We ran PBE+D3 in SIESTA on 8 crystals of space group R3m that contain tellurium. What came out is the lattice parameter a, minimum direct gap and formation energy you see in the table. The mean atomic mass is just the formula, worked out. No calculation needed.

| crystal | a (Å) | mean atomic mass (u) | minimum direct gap (eV) | formation energy (eV/atom) |
|---|---|---|---|---|
| Mg5Te4Se | 4.50 | 71.09 | 2.1 | -0.9258 |
| MgZn4Te5 | 4.40 | 92.38 | 1.4 | -0.4035 |
| Zn5Te4Se | 4.30 | 91.63 | 0.8 | -0.3458 |
| ZnCdTeSe | 4.36 | 96.09 | 0.8 | -0.4527 |
| MgHgTeSe | 4.44 | 107.87 | 0.5 | -0.6640 |
| Sb2TeSeS | 4.14 | 96.43 | 0.5 | -0.2601 |
| Cd5Te4Se | 4.57 | 115.14 | 0.5 | -0.3873 |
| BiSbTe2Se | 4.33 | 132.98 | 0.2 | -0.2449 |

For the lattice parameter a, the two ends are Cd5Te4Se at 4.57 Å and Sb2TeSeS at 4.14 Å. Now compare the lattice parameter a with the formation energy. A larger lattice parameter a mostly comes with a lower formation energy. The trend isn't perfect. Compare Cd5Te4Se with ZnCdTeSe. Lattice parameter a: 4.57 Å and 4.36 Å. Formation energy: -0.3873 eV/atom and -0.4527 eV/atom. So Cd5Te4Se has the larger lattice parameter a, but its formation energy is higher.